Calculations with PBE in ABINIT gave the band gaps of 13 crystals that contain zinc. These values are collected in the table. The geometries were not relaxed in these runs. They had been relaxed with r2SCAN before. The column of mean atomic mass is not output of the calculations. It is taken from the formula.

```
crystal       structure  band gap (eV)  mean atomic mass (u)
Cs4ZnAsP            R3m          0.790                 100.4
K4ZnBi2          C222_1          0.452                  91.4
Mg2Zn2Te3Se        Fmm2          1.513                  80.1
Zn2PI              P3m1          0.839                  72.2
Zn6P3I2Br          P31m          0.554                  68.2
K4ZnSb2          C222_1          0.990                  66.5
ZnGaIn3CdO8         R3m          1.317                  51.4
ZnS            wurtzite          2.206                  48.7
K4ZnAsP             R3m          0.881                  46.8
ZnInSiN3             Cc          1.632                  41.7
MgZnIn2Si2N6         P1          1.873                  38.3
MgZn3O4             R3m          1.191                  35.6
Mg3Zn3Al4N8          C2          1.964                  27.2
```

Crystals with a higher mean atomic mass mostly have a smaller band gap. Check Mg2Zn2Te3Se and K4ZnAsP for yourself. Mg2Zn2Te3Se has the higher mean atomic mass (80.1 u, against 46.8 u for K4ZnAsP), yet its band gap (1.513 eV) is larger than that of K4ZnAsP (0.881 eV). ZnS and MgZn3O4 form another exception. ZnS has the higher mean atomic mass, 48.7 u against 35.6 u. Its band gap is nonetheless larger, 2.206 eV against 1.191 eV. Split the table in two. The 3 crystals that contain nitrogen average 1.823 eV in band gap. The others average 1.073 eV.